**Results for point defects in crystals that contain oxygen: substitution energy, maximum atomic spin moment and change in volume per atom**

This table contains substitution energy, maximum atomic spin moment and change in volume per atom of 11 point defects in crystals that contain oxygen, computed at the PBEsol level with VASP.

```
crystal     crystal structure                      defect  substitution energy (eV)  max. spin moment of an atom (μB)  change in volume (%)
SiGe3O8                   R-3  Ga-doped, cell of 24 atoms                     0.716                              0.07                 1.019
MgSnO3                    R-3  Na-doped, cell of 40 atoms                     4.655                              0.08                 1.696
ScAl2InO6               P-3m1  Zn-doped, cell of 30 atoms                     5.625                              0.10                 1.679
Zn2Al3GaO8               R-3m  Li-doped, cell of 28 atoms                     1.094                              0.13                -0.526
KPTeH2O3                   Cm  Si-doped, cell of 32 atoms                    -0.832                              0.18                 1.409
SiO2                     C2/c  Ag-doped, cell of 24 atoms                    12.016                              0.29                 0.092
GaNO4                     I-4  Sn-doped, cell of 24 atoms                     2.175                              0.30                 5.199
Mg2ZnO3                  Immm   N-doped, cell of 30 atoms                     5.294                              0.32                 0.486
Mg3ZnO4                  C2/m  Au-doped, cell of 32 atoms                     4.793                              0.48                 2.914
LiVO2                  P4/mmm  Mg-doped, cell of 32 atoms                    -0.115                              1.42                 2.277
Co5O8                   F-43m  Zn-doped, cell of 26 atoms                    -1.222                              2.53                 0.919
```

Of the listed crystals, Ag-doped SiO2 has the highest substitution energy, at 12.016 eV, and Zn-doped Co5O8 the lowest, at -1.222 eV. In these data, the substitution energy gives no clear indication of the maximum atomic spin moment.

The defects are neutral, and their energies are given for atoms exchanged with the pure elements.